The table lists the mean nearest-neighbour distance and surface energy of 11 films that contain vanadium, all calculated with PET-OMAD-S in UPET.

\begin{tabular}{lrrrr}
\hline
crystal & crystal structure & film & mean nearest-neighbour distance (Å) & surface energy (J/m²) \\
\hline
VTlO3(010) & Pbcm & 11.0 Å & 1.88 & 0.2 \\
MgV2O6(010) & C2/m & 6.9 Å & 1.72 & 0.5 \\
V2O5(010) & Pmmn & 5.8 Å & 1.69 & 0.7 \\
YVO4(110) & I4\_1/amd & 7.5 Å & 1.80 & 0.8 \\
VAs(001) & Pnma & 12.5 Å & 2.42 & 1.8 \\
VGaC2(11-20) & P6\_3mc & 8.2 Å & 1.88 & 2.0 \\
TiV4Si3(101) & I4/mcm & 4.2 Å & 2.43 & 2.3 \\
V2SiC(11-20) & R-3m & 7.2 Å & 2.10 & 2.7 \\
VMn(110) & CsCl type & 6.0 Å & 2.41 & 3.2 \\
VW(100) & Cmmm & 7.7 Å & 2.55 & 3.6 \\
TiTa2VC4(010) & C2/m & 4.6 Å & 2.08 & 3.7 \\
\hline
\end{tabular}

Crystals with a larger mean nearest-neighbour distance mostly have a higher surface energy as well. TiV4Si3(101) and TiTa2VC4(010) go against this tendency. TiV4Si3(101) has the larger mean nearest-neighbour distance (2.43 Å against 2.08 Å), yet its surface energy, 2.3 J/m², is lower than that of TiTa2VC4(010), 3.7 J/m². The mean nearest-neighbour distance is largest for VW(100) at 2.55 Å and smallest for V2O5(010) at 1.69 Å.